**Point defects in crystals that contain selenium: distance to the site's neighbours and change in volume per atom**

The table lists the distance to the site's neighbours and change in volume per atom of 19 point defects in crystals that contain selenium, calculated with PBE+D3(BJ) in VASP.

```
crystal      crystal structure                                                                defect  mean distance to neighbours (Å)  change in volume (%)
Mo2Se3S                   P3m1                     25% In, −0.75% biaxial strain in the (0001) plane                            2.770                   3.3
Sb2Te2Se                  R-3m                                                                 25% I                            3.206                   2.9
Al2Se2BrCl                Pmm2                     12.5% Sb, −1.2% biaxial strain in the (001) plane                            2.684                   2.1
PtSe2                CdI2 type  Bi-doped, +1.6% biaxial strain in the (0001) plane, cell of 27 atoms                            2.725                   2.0
Sn4Se5S3                    Cm                                                                25% Bi                            2.837                   1.9
GaIn3Se4                  P3m1                                            Bi-doped, cell of 32 atoms                            2.933                   1.5
In2SeS                    P3m1                                                                25% Bi                            2.997                   1.5
GaInSe2                  P-3m1                                            Pb-doped, cell of 32 atoms                            2.788                   1.1
NbWTeSe3                  P3m1                                            In-doped, cell of 24 atoms                            2.908                   1.1
AlGa4In3Se8               P3m1                                                                25% Hg                            2.684                   0.8
Sn3Se2S4                 P-3m1                                            Br-doped, cell of 36 atoms                            2.878                   0.7
Mo4SeS7                   P3m1                                                              4.76% As                            2.531                  -0.4
Sn4SeS7                   P3m1                                            As-doped, cell of 36 atoms                            2.702                  -1.2
WMoSe2S2                    Pm                                                                 25% N                            2.000                  -1.3
WMoSe3S                   P3m1    As-doped, −2% biaxial strain in the (0001) plane, cell of 24 atoms                            2.547                  -1.3
ZrHfSeS3                  P3m1                                             P-doped, cell of 36 atoms                            2.552                  -1.5
In4TeSeS2                  R3m                                            As-doped, cell of 32 atoms                            2.648                  -1.7
GaIn3Te2Se2               P3m1                                            As-doped, cell of 32 atoms                            2.613                  -1.9
Ga2SeS                  P6_3mc   P-doped, −1.5% biaxial strain in the (0001) plane, cell of 32 atoms                            2.307                  -1.9
```

A larger change in volume per atom tends to go with a larger distance to the site's neighbours. Al2Se2BrCl with 12.5% Sb breaks the pattern relative to Br-doped Sn3Se2S4. Its change in volume per atom is larger (2.1 % against 0.7 %), and still its distance to the site's neighbours is smaller (2.684 Å against 2.878 Å).